This table gives calculated values of the mean nearest-neighbour distance, Poisson's ratio, transverse speed of sound and formation energy for 7 crystals of space group F-43m that contain chlorine, obtained with PBE in VASP 6.6.1.

| crystal | mean nearest-neighbour distance (Å) | Poisson's ratio | transverse speed of sound (km/s) | formation energy (eV/atom) |
|---|---|---|---|---|
| CsRbPtCl6 | 2.65 | 0.2713 | 1.205 | -1.2864 |
| CsRbInAgCl6 | 2.82 | 0.3461 | 1.552 | -1.3956 |
| Li4ZnCdCl8 | 2.45 | 0.3323 | 2.047 | -1.5291 |
| CsRbSnCl6 | 2.76 | 0.2824 | 1.234 | -1.5340 |
| CsRbTiCl6 | 2.66 | 0.2882 | 1.303 | -1.8650 |
| RbKHfCl6 | 2.72 | 0.2846 | 1.321 | -2.0086 |
| CsRbHfCl6 | 2.75 | 0.2834 | 1.163 | -2.0469 |

Sorted by Poisson's ratio, the crystals fall roughly into the same order by transverse speed of sound. A higher Poisson's ratio usually comes with a higher transverse speed of sound. CsRbInAgCl6 and Li4ZnCdCl8 run against this tendency. Although the Poisson's ratio of CsRbInAgCl6 is higher, 0.3461 as against 0.3323, its transverse speed of sound (1.552 km/s) is lower than that of Li4ZnCdCl8 (2.047 km/s).